Calculated density of states near the Fermi level and mean nearest-neighbour distance for crystals of space group Pm-3n

For 10 crystals of space group Pm-3n, the density of states near the Fermi level and mean nearest-neighbour distance were calculated with PBE, using VASP 6.6.1. The results are collected in the table that follows. Unlike the other columns, the mean atomic mass was not calculated but derived from each formula.

| crystal | mean atomic mass (u) | DOS within 0.2 eV of the Fermi level (states/eV per atom) | mean nearest-neighbour distance (Å) |
|---|---|---|---|
| V3Si | 45.23 | 1.532 | 2.421 |
| V3Ge | 56.36 | 1.492 | 2.453 |
| V3Au | 87.45 | 1.815 | 2.507 |
| V3Sn | 67.88 | 1.469 | 2.555 |
| V3Pb | 90.01 | 1.354 | 2.586 |
| AgMo3 | 98.93 | 0.751 | 2.595 |
| Nb3Os | 117.24 | 0.670 | 2.655 |
| TiGe3 | 66.44 | 1.060 | 2.665 |
| Ti3Hg | 86.05 | 0.874 | 2.674 |
| Zr3Au | 117.66 | 1.092 | 2.843 |

A higher density of states near the Fermi level usually goes along with a smaller mean nearest-neighbour distance, although the pattern is not strict. The trend fails for Zr3Au against AgMo3: Zr3Au leads in density of states near the Fermi level (1.092 states/eV per atom against 0.751 states/eV per atom), but its mean nearest-neighbour distance is larger (2.843 Å against 2.595 Å). The sequence V3Si 2.421 Å, V3Ge 2.453 Å, V3Sn 2.555 Å, V3Pb 2.586 Å exchanges one element for the next one down its group, and the mean nearest-neighbour distance increases steadily along the way. The mean nearest-neighbour distance ranges from 2.421 Å for V3Si to 2.843 Å for Zr3Au.